# Computed maximum shift of a host atom and density of states near the Fermi level for carbon vacancies

We calculated the maximum shift of a host atom and density of states near the Fermi level of 8 carbon vacancies with PBEsol, running the calculations in VASP. The table gathers the results.

| crystal | crystal structure | defect | max. shift of a host atom (Å) | DOS within 0.4 eV of the Fermi level (states/eV per atom) |
|---|---|---|---|---|
| Re2C | P6_3/mmc | C vacancy, cell of 23 atoms | 0.0 | 0.38 |
| MoSi4C5 | P3m1 | C vacancy (site 3 of 5), cell of 39 atoms | 0.1 | 0.25 |
| Nb2InC | P6_3/mmc | C vacancy, cell of 31 atoms | 0.0 | 0.50 |
| Si3C | P-4m2 | C vacancy, +1.2% biaxial strain in the (001) plane, cell of 31 atoms | 0.4 | 0.19 |
| LaCo2C2 | I4/mmm | C vacancy, cell of 24 atoms | 0.1 | 0.48 |
| LiB2C4 | Amm2 | C vacancy (site 1 of 3), cell of 27 atoms | 0.4 | 0.09 |
| TaSiC2 | P6_3mc | C vacancy (3-fold site), cell of 31 atoms | 0.3 | 0.34 |
| Nb3C2I | P-3m1 | C vacancy, cell of 23 atoms | 0.1 | 0.43 |

Start by finding the ends of the range. The C vacancy in Nb2InC has the highest density of states near the Fermi level in the table, 0.50 states/eV per atom, and the C vacancy in LiB2C4 has the lowest density of states near the Fermi level, 0.09 states/eV per atom. Sort the rows by density of states near the Fermi level and the maximum shift of a host atom mostly drops as you go, so a higher density of states near the Fermi level usually means a smaller maximum shift of a host atom. The C vacancy in LaCo2C2 and the C vacancy in Re2C run against this tendency. The C vacancy in LaCo2C2 has the higher density of states near the Fermi level of the two (0.48 states/eV per atom and 0.38 states/eV per atom), while its maximum shift of a host atom is larger (0.1 Å and 0.0 Å).